We consider 13 crystals that contain nitrogen. Their minimum direct gaps were calculated at the rSCAN level with GPAW and are listed in the table. Prior to these calculations, the structures were relaxed with PBE. The mean atomic mass needs no calculation, since it follows from the chemical formula alone.

| crystal | structure | minimum direct gap (eV) | mean atomic mass (u) |
|---|---|---|---|
| Si5GeN8 | Cc | 4.7 | 23.22 |
| YAl3N4 | Pm | 3.5 | 28.23 |
| ScN | rock salt | 1.3 | 29.48 |
| Al3InN4 | Pm | 2.5 | 31.47 |
| GaInB2N4 | P-42m | 2.2 | 32.77 |
| Al2GaInN4 | P-42m | 2.3 | 36.82 |
| AlGa5N6 | Cm | 2.6 | 38.30 |
| Sc2InN3 | I4/mmm | 1.0 | 41.13 |
| AlGaInN3 | P3m1 | 1.1 | 42.26 |
| InAlN2 | R-3m | 2.6 | 42.45 |
| AlGaIn2N4 | Cm | 1.1 | 47.80 |
| YN | rock salt | 1.0 | 51.46 |
| Cs2Zn3SeN2 | P6/mmm | 0.6 | 71.12 |

The mean atomic mass and the minimum direct gap broadly move in opposite directions: a higher mean atomic mass usually goes with a smaller minimum direct gap. An example that departs from the trend is InAlN2. Its mean atomic mass of 42.45 u lies above the 29.48 u of ScN, yet its minimum direct gap is larger: 2.6 eV against 1.3 eV. Of all entries, Si5GeN8 shows the largest minimum direct gap and Cs2Zn3SeN2 the smallest, at 4.7 eV and 0.6 eV respectively.